For 12 films that contain iron, I computed the density of states near the Fermi level, maximum atomic spin moment and mean nearest-neighbour distance with the unnamed plane-wave code at the PBE level, and the results are collected in the following table.

```
crystal          crystal structure                     film  DOS within 0.2 eV of the Fermi level (states/eV per atom)  max. spin moment of an atom (μB)  mean nearest-neighbour distance (Å)
FeGe(001)                    P2_13                    7.0 Å                                                       0.78                              2.00                                 2.39
Fe5Ni(11-20)                  R-3m                    7.8 Å                                                       1.08                              2.86                                 2.34
FeNi(101)                        –  10 Å, Fe at the surface                                                       0.89                              2.82                                 2.48
MnFe6Co(010)                     –   8 Å, Mn at the surface                                                       1.02                              3.20                                 2.43
NbFe6Ge6(10-11)             P6/mmm                    3.8 Å                                                       0.86                              2.40                                 2.41
Fe7Os2C3(100)                    –   8 Å, Os at the surface                                                       0.96                              2.41                                 1.97
Fe7Co2C3(100)                    –   8 Å, Co at the surface                                                       0.90                              2.63                                 1.93
Fe3C(100)                     Pnma                   10.0 Å                                                       0.86                              2.56                                 1.96
FeNi3(100)                    Pmmn                    6.1 Å                                                       1.20                              2.94                                 2.46
Fe3Co2Ni(11-20)              P-3m1                    4.0 Å                                                       0.77                              2.91                                 2.38
MnFe3Co(0001)                    –   8 Å, Mn at the surface                                                       1.10                              3.75                                 2.42
FeMoAs2(100)                Pmn2_1                    8.4 Å                                                       0.81                              2.27                                 2.41
```

The density of states near the Fermi level is highest for FeNi3(100) and lowest for Fe3Co2Ni(11-20), with values of 1.20 states/eV per atom and 0.77 states/eV per atom. A larger maximum atomic spin moment usually goes together with a higher density of states near the Fermi level in this table. Compared with Fe7Os2C3(100), Fe3Co2Ni(11-20) has a larger maximum atomic spin moment, 2.91 μB against 2.41 μB. Its density of states near the Fermi level, however, is lower: 0.77 states/eV per atom for Fe3Co2Ni(11-20) and 0.96 states/eV per atom for Fe7Os2C3(100). Fe5Ni(11-20) and Fe3Co2Ni(11-20) are almost alike in maximum atomic spin moment, at 2.86 μB and 2.91 μB, while their density of states near the Fermi level differs clearly, being 1.08 states/eV per atom for Fe5Ni(11-20) and 0.77 states/eV per atom for Fe3Co2Ni(11-20).